Calculations with PBE in VASP provided the Poisson's ratio and Drude plasma energy of 15 crystals of two elements, which are listed in the table below.

| crystal | structure | Poisson's ratio | Drude plasma energy (eV) |
|---|---|---|---|
| ScPd3 | Cu3Au type | 0.3140 | 4.705 |
| Mg3Al | Cu3Au type | 0.2771 | 8.044 |
| PdRu | P4/mmm | 0.2959 | 7.667 |
| SrCd | CsCl type | 0.2522 | 4.769 |
| MnPt3 | Cu3Au type | 0.3143 | 5.949 |
| PtSn2 | fluorite | 0.3792 | 5.860 |
| Ni3Pt | Cu3Au type | 0.3062 | 6.418 |
| Pd3Ir | Cu3Au type | 0.3238 | 7.526 |
| In3Ni | P4/mmm | 0.4029 | 6.893 |
| ScSb | rock salt | 0.2720 | 2.842 |
| CoCu | P4/mmm | 0.3567 | 6.356 |
| YHg | CsCl type | 0.3174 | 4.415 |
| Al2Cu | antifluorite | 0.2640 | 7.993 |
| CaLi | CsCl type | 0.2773 | 5.378 |
| ScIn3 | Cu3Au type | 0.3313 | 6.079 |

With 0.4029, the Poisson's ratio of In3Ni is the highest in the table. That of SrCd, 0.2522, is the lowest. The Poisson's ratio and the Drude plasma energy show no clear relation in this table. With a Poisson's ratio of 0.2771 for Mg3Al and 0.2720 for ScSb, the two crystals are almost equal in this respect. Their Drude plasma energy, however, is 8.044 eV and 2.842 eV.